Results for single layers: ionisation energy, band gap, electron affinity and mean nearest-neighbour distance

Here we have 8 single layers. Their ionisation energy, band gap, electron affinity and mean nearest-neighbour distance were computed with HSE06+D3, using VASP.

```
crystal     ionisation energy (eV)  band gap (eV)  electron affinity (eV)  mean nearest-neighbour distance (Å)
SbSe2                          5.5          1.687                    3.79                               2.4889
CaCl2O4                        5.8          4.904                    0.86                               1.6815
AsSe2                          5.8          2.629                    3.19                               2.3621
BiSe2                          5.9          1.847                    4.02                               2.5639
Hf2TiSe4S2                     6.1          0.954                    5.10                               2.5471
HfSe2                          6.1          1.304                    4.80                               2.6634
NbBr2O                         6.4          1.940                    4.45                               2.2075
ZrSn3Se8                       6.4          0.794                    5.65                               2.6882
```

On the whole, a crystal with a larger band gap usually has a smaller mean nearest-neighbour distance. The tendency does not hold for AsSe2 and NbBr2O. The band gap is 2.629 eV for AsSe2 and 1.940 eV for NbBr2O, while the mean nearest-neighbour distance is 2.3621 Å and 2.2075 Å respectively, so the mean nearest-neighbour distance of AsSe2 is larger. Of all entries, ZrSn3Se8 has the largest mean nearest-neighbour distance, at 2.6882 Å, and CaCl2O4 the smallest, at 1.6815 Å.